Each row is one of 7 antimony-doped crystals. The columns give the distance to the site's neighbours, change in volume per atom and substitution energy. These are calculated values (PET-OMAD-S, UPET).

\begin{tabular}{lrrrrr}
\hline
crystal & crystal structure & defect & mean distance to neighbours (Å) & change in volume (\%) & substitution energy (eV) \\
\hline
Hf2NbN3 & P-3m1 & Sb-doped, cell of 24 atoms & 2.30 & 2.857 & 5.61 \\
TaN & WC type & Sb-doped, cell of 36 atoms & 2.38 & 1.592 & 5.28 \\
Hf2Ge & I4/mcm & Sb-doped, cell of 24 atoms & 2.85 & 1.810 & 0.85 \\
CdHg4Te5 & R3m & Sb-doped, cell of 30 atoms & 2.71 & -0.258 & 0.78 \\
HfTiSi2 & P2\_1/m & Sb-doped, cell of 32 atoms & 2.74 & 2.127 & 2.01 \\
Mo3Si5Ge & Fmm2 & Sb-doped, cell of 27 atoms & 2.70 & 2.658 & 2.12 \\
Si5Ge7 & C2 & Sb-doped, cell of 36 atoms & 2.62 & 1.505 & 0.73 \\
\hline
\end{tabular}

Of all crystals in the table, Sb-doped Hf2NbN3 has the largest change in volume per atom (2.857 %). Sb-doped CdHg4Te5 has the smallest change in volume per atom (-0.258 %). As a rule, a larger change in volume per atom comes with a higher substitution energy. There may be exceptions. Take Sb-doped HfTiSi2 and Sb-doped TaN. The change in volume per atom of Sb-doped HfTiSi2 is larger (2.127 % vs. 1.592 %), but its substitution energy is lower (2.01 eV vs. 5.28 eV). This goes against the trend. The mean change in volume per atom is 2.265 % for the 3 crystals that contain hafnium. It is 1.374 % for the remaining crystals.